This section collects the longitudinal speed of sound, bulk modulus and lattice parameter a of 11 crystals of the Cu3Au type. Every value was obtained from CHGNet 0.3.0 calculations carried out in the chgnet package.

| crystal | longitudinal speed of sound (km/s) | bulk modulus (GPa) | a (Å) |
|---|---|---|---|
| Cu3Pd | 4.345 | 142 | 3.71 |
| Fe3Sn | 4.155 | 107 | 3.82 |
| Ru3Mo | 5.229 | 268 | 3.86 |
| NbRu3 | 4.880 | 238 | 3.92 |
| NbIr3 | 4.172 | 261 | 3.93 |
| Pt3Sn | 3.781 | 231 | 4.06 |
| Au3Pd | 3.138 | 146 | 4.11 |
| Au3Pt | 3.069 | 162 | 4.12 |
| MgAg3 | 3.080 | 57 | 4.17 |
| LaPd3 | 3.543 | 104 | 4.23 |
| LuIn3 | 2.716 | 58 | 4.61 |

Sorting the crystals by longitudinal speed of sound reveals a general tendency for the lattice parameter a to be smaller where the longitudinal speed of sound is higher. A counterexample is provided by Ru3Mo, whose longitudinal speed of sound of 5.229 km/s is higher than the 4.345 km/s of Cu3Pd, while its lattice parameter a of 3.86 Å is larger than that of Cu3Pd, which is 3.71 Å. The same kind of departure appears for NbRu3 and Fe3Sn. The longitudinal speed of sound is higher for NbRu3 than for Fe3Sn (4.880 km/s and 4.155 km/s), and yet the lattice parameter a of NbRu3 is larger (3.92 Å, compared with 3.82 Å).